The table lists the defect formation energy and maximum shift of a host atom of 10 nitrogen interstitials, calculated with PET-MAD-S 1.6 in UPET 0.3.1.

```
crystal   crystal structure                            defect  defect formation energy (eV)  max. shift of a host atom (Å)
Cu                      fcc  N interstitial, cell of 28 atoms                          2.00                          0.110
Zr3N2                  R-3c  N interstitial, cell of 31 atoms                         −3.26                          0.123
NaAg2           cubic Laves  N interstitial, cell of 25 atoms                          2.46                          0.398
ZrTiInC               P-6m2  N interstitial, cell of 33 atoms                         −0.57                          0.399
WMo3N4                P-6m2  N interstitial, cell of 33 atoms                          2.04                          0.517
RhTe              NiAs type  N interstitial, cell of 33 atoms                          2.63                          0.526
NbMo2CN2               P3m1  N interstitial, cell of 25 atoms                          3.01                          0.544
ScAlN2                 R-3m  N interstitial, cell of 33 atoms                          3.41                          0.634
HfTiN2               P4/mmm  N interstitial, cell of 33 atoms                          2.66                          0.678
Ta4N5                  I4/m  N interstitial, cell of 37 atoms                          4.77                          0.745
```

The maximum shift of a host atom ranges from 0.110 Å for the N interstitial in Cu to 0.745 Å for the N interstitial in Ta4N5. Crystals with a larger maximum shift of a host atom generally have a higher defect formation energy as well. The N interstitial in Zr3N2 and the N interstitial in Cu are one exception. The N interstitial in Zr3N2 has the larger maximum shift of a host atom of the two, 0.123 Å compared with 0.110 Å, while its defect formation energy, −3.26 eV, is lower than that of the N interstitial in Cu, 2.00 eV.

Energies are for neutral defects. Atoms removed from or added to the crystal are taken from or returned to the pure elements.